**Minimum direct gaps of crystals of two elements**

For 13 crystals of two elements, the table gives minimum direct gaps as calculated with r2SCAN+rVV10 in VASP. The structures were relaxed beforehand with r2SCAN. The mean atomic mass is not a calculated result but follows from the formula.

```
crystal  structure  mean atomic mass (u)  minimum direct gap (eV)
ZrO2      I4_1/amd                 41.07                    4.685
ZrO2      fluorite                 41.07                    4.241
NiF2      P4_2/mnm                 32.23                    3.038
Cs2O          Pnma                 93.94                    2.074
ZnSe        P6_3mc                 72.18                    1.844
CoF2      P4_2/mnm                 32.31                    1.775
WO3         P6/mmm                 57.96                    1.730
InN      rock salt                 64.41                    1.237
CdTe      wurtzite                120.00                    1.160
ZnO         P6_3mc                 40.69                    1.111
FeP2          Pnnm                 39.26                    0.883
Si5Sn         Imm2                 43.19                    0.744
Zn3P2         Ia-3                 51.62                    0.612
```

Across this table, minimum direct gap and mean atomic mass are not clearly related. The mean minimum direct gap is 2.768 eV among the 5 crystals that contain oxygen and 1.412 eV among the rest.